Crystals of two elements, with calculated density of states near the Fermi level and Fermi velocity

This table holds calculated density of states near the Fermi level and Fermi velocity for 10 crystals of two elements. The method was rSCAN, and the program Quantum ESPRESSO. Structural relaxation had been carried out earlier with PBE, not with the method of these calculations. The mean atomic mass requires no calculation of the kind described here. It is fixed by the formula.

```
crystal    structure  mean atomic mass (u)  DOS within 0.2 eV of the Fermi level (states/eV per atom)  mean Fermi velocity (×10⁵ m/s)
ZnPt          P4/mmm                   130                                                        0.2                            11.8
TiTa            Cmmm                   114                                                        1.7                             3.6
TaSi            Cmmm                   105                                                        0.4                             8.3
RuMo         WC type                    99                                                        0.9                             5.2
RuMo            R-3m                    99                                                        1.0                             5.6
ZnPd          P4/mmm                    86                                                        0.2                            11.8
NiPd            C2/m                    83                                                        1.3                             2.6
WSi2        fluorite                    80                                                        0.7                             4.9
NbC      zinc blende                    52                                                        0.4                             5.9
YC2           I4/mmm                    38                                                        0.2                             9.6
```

As a tendency, the crystals whose density of states near the Fermi level is higher show a lower Fermi velocity. One departure from this concerns RuMo (R-3m) and WSi2. Although the density of states near the Fermi level of RuMo (R-3m) is higher, at 1.0 states/eV per atom against 0.7 states/eV per atom, its Fermi velocity is higher, at 5.6 ×10⁵ m/s against 4.9 ×10⁵ m/s.